### Computed band gaps of crystals of space group C2/m that contain nitrogen

Below you will find band gaps of 9 crystals of space group C2/m that contain nitrogen. The numbers come from LDA calculations run in VASP. The crystal structures had been relaxed beforehand with r2SCAN. Mean atomic mass is listed for reference only. It comes from the formula, not from the calculations.

| crystal | band gap (eV) | mean atomic mass (u) |
|---|---|---|
| Hf6CN5 | 0.00 | 96.08 |
| Hf4CN3 | 0.00 | 96.00 |
| ZrHf2TiN4 | 0.00 | 69.01 |
| LuCN | 0.79 | 67.00 |
| YIn4N5 | 0.42 | 61.82 |
| ScInN2 | 1.35 | 46.95 |
| Zr2Ti2NbN5 | 0.00 | 44.11 |
| ScAlN2 | 0.62 | 24.99 |
| MgZn2C3N6 | 2.31 | 22.93 |

In most cases a higher mean atomic mass goes along with a smaller band gap. LuCN and Zr2Ti2NbN5 are a case where it does not hold. LuCN has 67.00 u for mean atomic mass and Zr2Ti2NbN5 has 44.11 u, yet the band gap of LuCN is larger, at 0.79 eV against 0.00 eV. Likewise, ScInN2 has a higher mean atomic mass than ScAlN2 (46.95 u against 24.99 u), but a band gap that is larger (1.35 eV against 0.62 eV). Taking the 3 crystals that contain hafnium as one group, their mean band gap is 0.00 eV, while the rest of the table averages 0.92 eV.